### Table of maximum zone-centre phonon frequency without LO shift, mean nearest-neighbour distance and minimum optical phonon frequency for crystals that contain lanthanum

This table covers 8 crystals that contain lanthanum. It gives their maximum zone-centre phonon frequency without LO shift, mean nearest-neighbour distance and minimum optical phonon frequency, calculated with PBEsol. The program was VASP 6.6.1.

```
crystal            max. phonon at Γ, no LO shift (cm⁻¹)  mean nearest-neighbour distance (Å)  min. optical phonon at Γ (cm⁻¹)
LaH3 (Fm-3m)                                      960.8                                 2.38                              353
LaRh3B (Pm-3m)                                    493.9                                 2.29                               97
LaSi2 (P4_132)                                    430.8                                 2.61                               58
CsLaCl4 (R-3m)                                    242.3                                 2.92                               44
LaAgSO (P3m1)                                     277.7                                 2.39                               33
K3LaBr6 (Fm-3m)                                   185.0                                 3.16                              -56
LaLuO3 (R-3c)                                     654.1                                 2.20                             -118
LaTaSn2O6 (Fm-3m)                                 853.6                                 2.22                             -232
```

- Of all entries, K3LaBr6 has the largest mean nearest-neighbour distance: 3.16 Å. At the other end is LaLuO3, with 2.20 Å.
- As a rule, the maximum zone-centre phonon frequency without LO shift is lower where the mean nearest-neighbour distance is larger. The rule is not strict.
- Not every pair fits. For LaH3 the mean nearest-neighbour distance is 2.38 Å and the maximum zone-centre phonon frequency without LO shift is 960.8 cm⁻¹. For LaLuO3 they are 2.20 Å and 654.1 cm⁻¹. The maximum zone-centre phonon frequency without LO shift of LaH3 is higher, although its mean nearest-neighbour distance is larger.
- Compare LaH3 and LaAgSO. Mean nearest-neighbour distance: 2.38 Å and 2.39 Å. Maximum zone-centre phonon frequency without LO shift: 960.8 cm⁻¹ and 277.7 cm⁻¹. Similar mean nearest-neighbour distance, different maximum zone-centre phonon frequency without LO shift.

Read the negative entries as imaginary frequencies. They show that the structure is not stable in this form.